This file covers 9 crystals that contain arsenic. Their elastic constant C13, bulk modulus and mean nearest-neighbour distance are results of calculations with PBEsol in VASP 6.6.1, not measured values.

| crystal | C13 (GPa) | bulk modulus (GPa) | mean nearest-neighbour distance (Å) |
|---|---|---|---|
| K3As (P6_3/mmc) | 5 | 14 | 3.3421 |
| KHgAs (P6_3/mmc) | 9 | 29 | 2.9474 |
| AlIn4As5 (I-4m2) | 46 | 58 | 2.5871 |
| Al2Ga4Sb3As3 (P3m1) | 30 | 60 | 2.5153 |
| Mg2AsH (P4/mmm) | 20 | 62 | 2.2759 |
| In4AsP3 (R3m) | 36 | 64 | 2.5554 |
| Al3AsP2 (I-4m2) | 62 | 82 | 2.3892 |
| ZrZn4As2P2 (P4/mmm) | 52 | 85 | 2.4563 |
| Li2TaAsO6 (R-3) | 129 | 172 | 1.8793 |

Of the crystals listed, Li2TaAsO6 has the highest bulk modulus (172 GPa) and K3As the lowest (14 GPa). As a tendency, the elastic constant C13 is higher for crystals whose bulk modulus is higher. The tendency does not hold for Mg2AsH and AlIn4As5. Although the bulk modulus of Mg2AsH is higher (62 GPa compared with 58 GPa), its elastic constant C13, 20 GPa, is lower than that of AlIn4As5, 46 GPa.